With LDA in VASP, the surface energy, minimum direct gap, mean nearest-neighbour distance and ionisation energy were calculated for 11 films that contain aluminium. The results are listed in the table.

\begin{tabular}{lrrrrrr}
\hline
crystal & crystal structure & film & surface energy (J/m²) & minimum direct gap (eV) & mean nearest-neighbour distance (Å) & ionisation energy (eV) \\
\hline
AlIn2SbAs2(010) & Imm2 & 8.6 Å & 0.66 & 0.70 & 2.57 & 4.87 \\
Al2BiAs(11-20) & R3m & 8.4 Å & 0.57 & 1.08 & 2.51 & 4.92 \\
GaAl3As4(010) & Cm & 8.0 Å & 0.79 & 1.64 & 2.41 & 5.64 \\
Al3As2P(100) & I-4m2 & 9.9 Å & 0.96 & 1.09 & 2.38 & 5.59 \\
AlInAsP(11-20) & R3m & 4.1 Å & 0.70 & 1.94 & 2.37 & 5.71 \\
Al2AsP(11-20) & R3m & 9.9 Å & 0.97 & 1.21 & 2.36 & 5.66 \\
AlP(110) & zinc blende & 7.8 Å & 1.07 & 1.73 & 2.32 & 5.92 \\
Al3AsP2(100) & Imm2 & 3.9 Å & 0.84 & 2.24 & 2.30 & 6.06 \\
GaAlN2(11-20) & P3m1 & 9.4 Å & 2.34 & 2.40 & 1.85 & 6.06 \\
ScAlCu2O4(11-20) & P-3m1 & 7.5 Å & 1.22 & 1.82 & 1.84 & 4.53 \\
Al2O3(0001) & R-3c & 8.6 Å & 2.08 & 4.79 & 1.78 & 6.73 \\
\hline
\end{tabular}

At the top of the range in minimum direct gap stands Al2O3(0001), with 4.79 eV. At the bottom stands AlIn2SbAs2(010), with 0.70 eV. When the crystals are compared, a larger mean nearest-neighbour distance is usually matched by a smaller minimum direct gap. One exception is AlInAsP(11-20) compared with AlP(110): AlInAsP(11-20) has the larger mean nearest-neighbour distance of the two (2.37 Å against 2.32 Å), yet its minimum direct gap is larger (1.94 eV against 1.73 eV). A mean minimum direct gap of 1.41 eV is obtained for the 7 crystals that contain arsenic. The remaining crystals give 2.69 eV.